Below are 11 crystals that contain indium with their density and Young's modulus. The values come from calculations with PET-MAD-S 1.6, run in UPET. Unlike the other values, the mean atomic mass follows directly from the formula.

```
crystal        structure  density (g/cm³)  mean atomic mass (u)  Young's modulus (GPa)
LiY6In             P-6m2            4.689                  81.9                  48.57
AlGaIn3Sb4As          Cm            5.366                 100.3                  62.60
Al2InAsP2             Cm            3.693                  50.9                  97.16
Al2GaInP4             Pm            3.468                  45.3                 106.88
AlIn2AsN2             Cm            5.903                  59.9                 119.12
Nb6AlIn             Pm-3            7.983                  87.4                 122.07
Al2Ga3InAs4N2         Cm            5.179                  58.8                 127.16
YScInN3             Amm2            5.339                  48.5                 159.59
YAl3In2N6           P3m1            6.238                  40.3                 312.96
Sc2InN3             Immm            5.803                  41.1                 313.79
Ti3InN4            Pm-3m            6.300                  39.3                 360.45
```

- Of these crystals, Ti3InN4 has the highest Young's modulus, at 360.45 GPa. LiY6In has the lowest Young's modulus, at 48.57 GPa.
- In general, the higher the mean atomic mass, the lower the Young's modulus.
- Nb6AlIn and Al2InAsP2 go against this. The mean atomic mass of Nb6AlIn is higher, 87.4 u against 50.9 u. Yet its Young's modulus is higher, 122.07 GPa against 97.16 GPa.
- Averaged over the 6 crystals that contain nitrogen, the Young's modulus is 232.18 GPa. For the others it is 87.46 GPa.